Table of mean nearest-neighbour distance and band gap for crystals that contain zinc

For 10 crystals that contain zinc, the mean nearest-neighbour distance and band gap were calculated with PBE+D3(BJ) using the unnamed plane-wave code and are given below.

```json
[
  {"crystal": "Zn6Bi3BrCl2 (P31m)", "mean nearest-neighbour distance (Å)": 2.653, "band gap (eV)": 0.0},
  {"crystal": "ZnSn3O4 (P-1)", "mean nearest-neighbour distance (Å)": 2.094, "band gap (eV)": 0.9},
  {"crystal": "ZnSiSb2 (R3m)", "mean nearest-neighbour distance (Å)": 2.579, "band gap (eV)": 0.0},
  {"crystal": "ZnSnO3 (R-3)", "mean nearest-neighbour distance (Å)": 2.040, "band gap (eV)": 1.4},
  {"crystal": "ZnCdSn2O4 (P4/nmm)", "mean nearest-neighbour distance (Å)": 2.155, "band gap (eV)": 1.0},
  {"crystal": "ZnHgSeS (R3m)", "mean nearest-neighbour distance (Å)": 2.414, "band gap (eV)": 0.3},
  {"crystal": "ZnPb3O4 (I4mm)", "mean nearest-neighbour distance (Å)": 2.139, "band gap (eV)": 1.7},
  {"crystal": "ZnGa2S4 (R-3m)", "mean nearest-neighbour distance (Å)": 2.283, "band gap (eV)": 1.0},
  {"crystal": "ZnHgSn2O4 (P4/nmm)", "mean nearest-neighbour distance (Å)": 2.142, "band gap (eV)": 0.0},
  {"crystal": "ZnHgTeSe (R3m)", "mean nearest-neighbour distance (Å)": 2.599, "band gap (eV)": 0.0}
]
```

In most cases, the mean nearest-neighbour distance is smaller where the band gap is larger. An exception is formed by ZnHgSeS and ZnHgSn2O4: ZnHgSeS has the larger band gap (0.3 eV against 0.0 eV), yet its mean nearest-neighbour distance is larger (2.414 Å against 2.142 Å). The mean nearest-neighbour distance ranges from 2.040 Å for ZnSnO3 to 2.653 Å for Zn6Bi3BrCl2.

The band gaps given by PBE+D3(BJ) tend to be smaller than measured ones.